The table lists change in volume per atom and distance to the site's neighbours for 9 point defects in crystals that contain zirconium, calculated with r2SCAN in VASP.

| crystal | crystal structure | defect | change in volume (%) | mean distance to neighbours (Å) |
|---|---|---|---|---|
| ZrCo2 | cubic Laves | W-doped, cell of 24 atoms | 2.76 | 2.44 |
| ZrHf4NbN6 | P3m1 | 8.33% Pb | 2.72 | 2.48 |
| Zr2AlC | P6_3/mmc | 25% B | 1.77 | 2.35 |
| ZrTi2TaSi8 | Pmm2 | 6.25% Sb | 3.37 | 2.67 |
| Zr6CN5 | P2/m | P-doped, cell of 24 atoms | 4.25 | 2.47 |
| Zr4Ni2N | Fd-3m | Sn-doped, cell of 28 atoms | −0.58 | 2.69 |
| Zr3HfCN3 | P3m1 | 8.33% O | 0.10 | 2.45 |
| ZrRuP | P-62m | Sb-doped, cell of 27 atoms | 2.83 | 2.80 |
| ZrTiPd2Si4 | Pm | 6.25% Ge | 0.76 | 2.72 |

No clear relation between distance to the site's neighbours and change in volume per atom is seen in this table. W-doped ZrCo2 and Zr3HfCN3 with 8.33% O have nearly the same distance to the site's neighbours (2.44 Å and 2.45 Å) but clearly different changes in volume per atom (2.76 % and 0.10 %). The largest change in volume per atom in the table belongs to P-doped Zr6CN5 (4.25 %), the smallest to Sn-doped Zr4Ni2N (−0.58 %).